## Electron affinity and band gap across films with (010) faces

Below are calculated electron affinity and band gap for 14 films with (010) faces. Method: r2SCAN, program: VASP 6.6.1. The geometries used here were relaxed with PBE first.

```
crystal,crystal structure,film,electron affinity (eV),band gap (eV)
Al2O3(010),Pnnm,9.7 Å,4.07,3.75
TiSiO4(010),Pmn2_1,9.0 Å,4.70,3.30
AlH3(010),Pnnm,7.4 Å,3.80,3.55
GeSnO4(010),Pmn2_1,9.3 Å,6.58,1.98
TeO2(010),P2_12_12_1,10.2 Å,2.77,3.26
TiO2(010),Pbca,4.6 Å,4.77,3.71
CuSbSe2(010),Pnma,6.1 Å,4.22,0.91
SnPbTeS(010),Cm,4.4 Å,3.39,1.50
Li2ZrO3(010),C2/c,13.6 Å,2.24,3.37
LaBO3(010),P2_1/m,10.3 Å,2.34,4.33
GeSnTeS(010),Cm,8.4 Å,3.91,1.01
Sc2Se3(010),Pnma,7.6 Å,4.57,1.90
Zr2HfO6(010),–,"8 Å, Hf at the surface",1.57,2.45
Zn2Hg3Te4Se(010),Cm,9.0 Å,4.20,1.17
```

GeSnO4(010) has the largest electron affinity in the table at 6.58 eV, and Zr2HfO6(010) the smallest at 1.57 eV. Within this table, knowing the band gap doesn't help much in guessing the electron affinity.